Crystals that contain aluminium: computed maximum atomic spin moments

For 9 crystals that contain aluminium, the maximum atomic spin moments were calculated with PW91 using VASP, and the results are collected in the following table. All calculations start from structures relaxed earlier with PBEsol. Derived from the formula alone, the mean atomic mass is not a calculated result.

| crystal | max. spin moment of an atom (μB) | mean atomic mass (u) |
|---|---|---|
| MnAl2ReSn2 (P-4m2) | 2.6 | 88.8 |
| AlMo4Se8 (F-43m) | 0.2 | 80.2 |
| MnAl4NiIr2 (Cmmm) | 1.1 | 75.7 |
| Al2Co9Ge (P4/mmm) | 1.3 | 54.7 |
| Al2Ni9Ge (P4/mmm) | 0.0 | 54.6 |
| MnAl4NiRh2 (Cmmm) | 1.1 | 53.4 |
| MnAl4NiRu2 (Cmmm) | 1.9 | 53.0 |
| MnAl4Co2Ni (Cmmm) | 1.2 | 42.4 |
| VAlAsN (P3m1) | 1.8 | 41.7 |

MnAl2ReSn2 has the largest maximum atomic spin moment in the table, 2.6 μB, and Al2Ni9Ge the smallest maximum atomic spin moment, 0.0 μB. Here, maximum atomic spin moment and mean atomic mass vary without any clear connection between them. A mean maximum atomic spin moment of 1.6 μB is found for the 5 crystals that contain manganese, compared with 0.8 μB for the others.